**Computed values of minimum optical phonon frequency, formation energy, mean nearest-neighbour distance and maximum zone-centre phonon frequency without LO shift across crystals of space group Cmmm**

Calculations with PET-MAD-S 1.6 in UPET 0.3.1 were carried out for 13 crystals of space group Cmmm. The table gives the resulting minimum optical phonon frequency, formation energy, mean nearest-neighbour distance and maximum zone-centre phonon frequency without LO shift.

| crystal | min. optical phonon at Γ (cm⁻¹) | formation energy (eV/atom) | mean nearest-neighbour distance (Å) | max. phonon at Γ, no LO shift (cm⁻¹) |
|---|---|---|---|---|
| Ta2VW3 | 51.30 | -0.077 | 2.70 | 246 |
| V5Al | 145.09 | -0.119 | 2.54 | 392 |
| NbPSe4 | -123.91 | -0.227 | 2.52 | 280 |
| NbBiSe4 | -117.01 | -0.430 | 2.62 | 221 |
| Nb2W2CN3 | -96.39 | -0.478 | 2.15 | 734 |
| Ta2CuAgS6 | -118.63 | -0.504 | 2.47 | 422 |
| La3Ge7 | -91.92 | -0.597 | 2.94 | 189 |
| Mo2P3F3 | -165.46 | -0.880 | 2.14 | 517 |
| KTa2AgS6 | -121.29 | -0.886 | 2.52 | 465 |
| Zr4CN | 30.22 | -1.093 | 2.28 | 560 |
| HfTa2NbN4 | -260.43 | -1.263 | 2.21 | 548 |
| Ti2TaNbN4 | -215.23 | -1.547 | 2.15 | 604 |
| CuAsF4 | -299.14 | -1.633 | 2.09 | 401 |

The highest formation energy in the table belongs to Ta2VW3 (-0.077 eV/atom), the lowest to CuAsF4 (-1.633 eV/atom). Crystals with a higher formation energy tend to have a higher minimum optical phonon frequency as well, although the relation is not strict.

The tendency does not hold for NbPSe4 and Zr4CN: with -0.227 eV/atom the formation energy of NbPSe4 is higher than the -1.093 eV/atom of Zr4CN, while the minimum optical phonon frequency of NbPSe4, -123.91 cm⁻¹, is lower than that of Zr4CN, 30.22 cm⁻¹. Averaged over the 4 crystals that contain nitrogen, the formation energy is -1.095 eV/atom. For the others, the average is -0.595 eV/atom. A negative value among the phonon frequencies stands for an imaginary frequency. It follows that the structure is unstable in the form in which it was calculated.